## Calculated defect formation energy, maximum shift of a host atom and outward shift of the neighbours for point defects in crystals that contain iodine

The workflow computed defect formation energy, maximum shift of a host atom and outward shift of the neighbours for 7 point defects in crystals that contain iodine. It used PET-OMat-S as the method and UPET as the program. The results are collected in the following table.

```
crystal     crystal structure                                                                 defect  defect formation energy (eV)  max. shift of a host atom (Å)  mean outward shift of neighbours (Å)
Zn2PI                       –                                     I vacancy, sheet, cell of 35 atoms                         2.499                            0.8                                  −0.6
SrLi4Se2I2             P4/mmm                              I vacancy (8-fold site), cell of 35 atoms                         2.958                            0.3                                   0.3
CuI               zinc blende                                     Cu-on-I antisite, cell of 32 atoms                         2.743                            0.2                                  −0.2
Cs2IBr                 I4/mmm  Br vacancy, −0.8% biaxial strain in the (001) plane, cell of 31 atoms                         3.602                            0.2                                   0.1
TlI                 rock salt                                           Tl vacancy, cell of 31 atoms                        −0.194                            0.2                                   0.2
Hf2Si2PI                 P4mm                                     Si-on-P antisite, cell of 24 atoms                         1.448                            0.1                                   0.1
Y3Si2I                  P-3m1                                           Si vacancy, cell of 23 atoms                         1.805                            0.1                                   0.0
```

In this table, the outward shift of the neighbours and the maximum shift of a host atom show no clear relation. Of all crystals in the table, the I vacancy in SrLi4Se2I2 has the largest outward shift of the neighbours, with 0.3 Å. The I vacancy in Zn2PI has the smallest, with −0.6 Å. The workflow treats the defects as neutral. The reference for exchanged atoms is the pure elements.